The table below lists the density of states near the Fermi level and defect formation energy of 8 point defects in crystals that contain calcium, calculated with PBEsol in VASP 6.6.1.

| crystal | crystal structure | defect | DOS within 0.4 eV of the Fermi level (states/eV per atom) | defect formation energy (eV) |
|---|---|---|---|---|
| CaFe2As2 | I4/mmm | Fe vacancy, cell of 24 atoms | 0.69 | 0.37 |
| CaHfCd6 | P4/mmm | Hf vacancy, cell of 31 atoms | 0.61 | 0.93 |
| CaHfAg2Sb4 | P4mm | Sb interstitial, cell of 33 atoms | 0.37 | 2.62 |
| CaLi4MgSi2 | R3m | Mg vacancy, cell of 31 atoms | 0.27 | 0.22 |
| CaAl9CoAu | P-6m2 | Al vacancy (2-fold site), cell of 23 atoms | 0.30 | 0.76 |
| CaCo2As2 | I4/mmm | As vacancy, cell of 24 atoms | 0.77 | 3.14 |
| SrCaRu2O6 | Amm2 | O vacancy (site 2 of 4), cell of 29 atoms | 0.66 | 4.20 |
| CaCuO2 | P4/mmm | Ca-on-Cu antisite, cell of 32 atoms | 0.16 | -2.70 |

The highest density of states near the Fermi level in the table is found for the As vacancy in CaCo2As2 (0.77 states/eV per atom), and the lowest density of states near the Fermi level for the Ca-on-Cu antisite in CaCuO2 (0.16 states/eV per atom). On the whole, density of states near the Fermi level increases along with defect formation energy: where the defect formation energy is higher, the density of states near the Fermi level is usually higher too. An exception is found for the Sb interstitial in CaHfAg2Sb4 and the Fe vacancy in CaFe2As2: the Sb interstitial in CaHfAg2Sb4 has the higher defect formation energy of the two (2.62 eV against 0.37 eV), yet its density of states near the Fermi level is lower (0.37 states/eV per atom against 0.69 states/eV per atom).

The defects are neutral, and their energies refer to atoms exchanged with the pure elements.